We report the density, band gap and lattice parameter a of 7 crystals of space group P-6m2. Each value was calculated with RPBE+D3, as implemented in GPAW.

| crystal | density (g/cm³) | band gap (eV) | a (Å) |
|---|---|---|---|
| Cu2TeSe | 7.36 | 0.000 | 3.97 |
| InSe | 5.31 | 0.301 | 4.09 |
| GaBPN | 3.36 | 0.379 | 3.25 |
| B4SbN3 | 3.25 | 0.000 | 3.00 |
| B4AsN3 | 2.84 | 0.368 | 2.82 |
| AlBPN | 2.37 | 0.266 | 3.18 |
| B4PN3 | 2.21 | 0.250 | 2.74 |

Crystals with a higher density tend to have a larger lattice parameter a as well. Cu2TeSe departs from this trend. Its density is higher than that of InSe (7.36 g/cm³ against 5.31 g/cm³), yet its lattice parameter a is smaller (3.97 Å against 4.09 Å). The largest lattice parameter a in the set belongs to InSe, at 4.09 Å, while B4PN3 has the smallest lattice parameter a, at 2.74 Å. Along the series B4PN3 2.74 Å, B4AsN3 2.82 Å, B4SbN3 3.00 Å, each step down the group raises the lattice parameter a. Compared with measurement, band gaps from RPBE+D3 are usually too small.